Crystals that contain selenium: calculated minimum direct gaps

For 13 crystals that contain selenium, the minimum direct gaps were calculated with PBE0@PBE using GPAW, and the results are collected in the table. The crystal structures had been relaxed beforehand with PBE+D3(BJ). The column for mean atomic mass was filled in from the formulas, not from the calculations.

```
crystal	structure	mean atomic mass (u)	minimum direct gap (eV)
In2TeSe	Cm	109.1	1.294
InBiSe3	P2_1/m	112.1	1.411
InSe	P6_3/mmc	96.9	1.651
GaInSe2	Cm	85.6	1.715
Sn3Se4S2	C2/m	81.8	1.979
ZrHf3Se2S6	Cm	81.4	1.998
Al4Se3S3	P2/m	44.1	2.009
Zr4Se3S5	Cm	63.5	2.137
Hf3Se2S4	Cm	91.3	2.303
Zr3Se2S4	C2/m	62.2	2.327
Hf3Se2S4	C2/m	91.3	2.351
WMoSeS3	Cm	75.8	2.740
Li2H2SeO	Pm	18.5	4.430
```

- The largest minimum direct gap in the table was found for Li2H2SeO (4.430 eV), the smallest minimum direct gap for In2TeSe (1.294 eV).
- The mean atomic mass and the minimum direct gap mostly ran in opposite directions: crystals with a higher mean atomic mass generally showed a smaller minimum direct gap.
- Comparing Hf3Se2S4 (C2/m) with Al4Se3S3 went against the tendency: the mean atomic mass of Hf3Se2S4 (C2/m) was higher (91.3 u against 44.1 u), yet its minimum direct gap was larger (2.351 eV against 2.009 eV).
- The tendency was also broken by Hf3Se2S4 (Cm) and ZrHf3Se2S6. At 91.3 u, the mean atomic mass of Hf3Se2S4 (Cm) was higher than the 81.4 u of ZrHf3Se2S6, but the minimum direct gap of Hf3Se2S4 (Cm), at 2.303 eV, was larger than the 1.998 eV found for ZrHf3Se2S6.